Density, minimum optical phonon frequency, Young's modulus and mean nearest-neighbour distance of crystals of space group C2/m

Below are 16 crystals of space group C2/m with their density, minimum optical phonon frequency, Young's modulus and mean nearest-neighbour distance, all computed with PET-OMat-S using UPET.

```
crystal     density (g/cm³)  min. optical phonon at Γ (cm⁻¹)  Young's modulus (GPa)  mean nearest-neighbour distance (Å)
Ca5SeS4                2.82                              100                     90                                2.856
NbWSi4                 7.56                              167                    348                                2.647
Sc7AlN8                4.21                              141                    351                                2.207
Al6Sn                  3.58                               33                     38                                2.829
Ni5S8                  4.60                              118                     85                                2.264
Ba2Ca5                 2.36                               35                     15                                3.916
Pb4Te2SeS              7.79                               16                     57                                3.112
CrAl8Mo                4.02                               99                    148                                2.657
Co3PdSi8               5.18                               78                    118                                2.322
FeCo4                  8.77                              136                    204                                2.466
La2AlFeO6              6.42                               87                    201                                2.031
CoNi2Ru                9.91                              131                    261                                2.523
Ni5Ag2                 9.48                               84                    118                                2.486
Ge4Sn3Se7              5.70                              -82                     71                                2.823
ScAl2Ga2N5             5.32                              151                    333                                2.059
Ta3Te4                10.37                               64                    111                                2.793
```

Sorting by Young's modulus roughly sorts by minimum optical phonon frequency as well, with higher minimum optical phonon frequencies mostly among crystals of higher Young's modulus. An exception: Co3PdSi8 has a higher Young's modulus than Ni5S8 (118 GPa against 85 GPa), yet its minimum optical phonon frequency is lower (78 cm⁻¹ against 118 cm⁻¹).

Sc7AlN8 has the highest Young's modulus in the table (351 GPa), and Ba2Ca5 has the lowest Young's modulus (15 GPa). The 3 crystals that contain selenium have a mean Young's modulus of 73 GPa, the others one of 179 GPa.

Where a frequency in the table is negative, it is imaginary, and the structure is not stable in this arrangement.